Below are PBE0@PBE values of electron affinity and ionisation energy for 9 sheets that contain indium, all calculated with GPAW. Before the property calculations, each structure was relaxed with PBE+D3(BJ).

| crystal | form | electron affinity (eV) | ionisation energy (eV) |
|---|---|---|---|
| GaInS2 | 2 layers | 3.733 | 6.80 |
| GaInSe2 | 4 layers | 4.206 | 6.09 |
| InSe | 4 layers | 3.679 | 6.14 |
| InS | 3 layers | 4.243 | 6.75 |
| In2SeS | 2 layers | 3.361 | 6.37 |
| Ga5In3Se8 | single layer | 3.432 | 6.62 |
| InTe | single layer | 3.289 | 6.16 |
| InBiSe3 | 2 layers | 4.677 | 6.20 |
| GaInSeS | single layer | 3.846 | 6.75 |

Values of electron affinity range from 3.289 eV for InTe to 4.677 eV for InBiSe3. Knowing the ionisation energy of a crystal here says little about its electron affinity.